Calculated effective electron mass, volume per atom and effective hole mass for crystals of space group Cm

The table lists 8 crystals of space group Cm. For each, it gives the effective electron mass, volume per atom and effective hole mass. All values were calculated with PBEsol in VASP 6.6.1.

| crystal | electron mass (mₑ) | volume per atom (Å³) | hole mass (mₑ) |
|---|---|---|---|
| Zn3Cd4Te6Se | 0.1 | 30.49 | 0.16 |
| Zn3CdTeSe2S | 0.1 | 24.27 | 0.22 |
| MgCd4HgSe6 | 0.1 | 28.02 | 0.18 |
| Al2BAsN4 | 1.1 | 9.45 | 0.98 |
| MnHgS2 | 0.2 | 22.51 | 1.13 |
| Mg2ZnCd2Se2S3 | 0.2 | 23.94 | 0.70 |
| CuAg2Se3C3N3 | 0.4 | 22.54 | 0.51 |
| Si8SnC3 | 0.3 | 15.51 | 0.32 |

The volume per atom and the effective electron mass tend to move in opposite directions. A larger volume per atom usually comes with a smaller effective electron mass. An exception is CuAg2Se3C3N3 compared with MnHgS2. Its volume per atom is larger: 22.54 Å³ versus 22.51 Å³. Its effective electron mass is larger: 0.4 mₑ versus 0.2 mₑ. The mean volume per atom is 25.85 Å³ for the 5 crystals that contain selenium. It is 15.82 Å³ for the remaining ones. The top value of the volume per atom belongs to Zn3Cd4Te6Se: 30.49 Å³. The bottom value belongs to Al2BAsN4: 9.45 Å³.